Computed surface energy, mean nearest-neighbour distance and work function of films with (010) faces

For each of 9 films with (010) faces, the surface energy, mean nearest-neighbour distance and work function were calculated with PBE in Quantum ESPRESSO 7.5 and entered in the table below.

| crystal | crystal structure | film | surface energy (J/m²) | mean nearest-neighbour distance (Å) | work function (eV) |
|---|---|---|---|---|---|
| Zr3Ti2C5(010) | C2/m | 4.6 Å | 1.56 | 2.15 | 3.13 |
| Hf2Ti2CN(010) | Cmmm | 3.8 Å | 2.37 | 2.14 | 3.66 |
| BaNi2As2(010) | C2/m | 8.4 Å | 0.60 | 2.51 | 3.79 |
| LiBC5(010) | Amm2 | 15.3 Å | 3.18 | 1.54 | 5.19 |
| WMoSi4(010) | Pmmn | 11.8 Å | 2.42 | 2.56 | 4.47 |
| InAlN2(010) | Pmn2_1 | 17.7 Å | 3.14 | 1.96 | 4.97 |
| VNiPt(010) | Imm2 | 5.5 Å | 2.76 | 2.52 | 4.50 |
| CaSb2(010) | P2_1/m | 8.6 Å | 0.46 | 3.01 | 3.78 |
| ZrCS(010) | C2/m | 5.4 Å | 1.16 | 1.94 | 3.77 |

The largest work function belongs to LiBC5(010) (5.19 eV) and the smallest to Zr3Ti2C5(010) (3.13 eV). On the whole, the work function is larger where the surface energy is higher. The tendency fails for Zr3Ti2C5(010) relative to CaSb2(010): the surface energy is higher for Zr3Ti2C5(010) (1.56 J/m², as against 0.46 J/m²), whereas the work function is smaller (3.13 eV, as against 3.78 eV).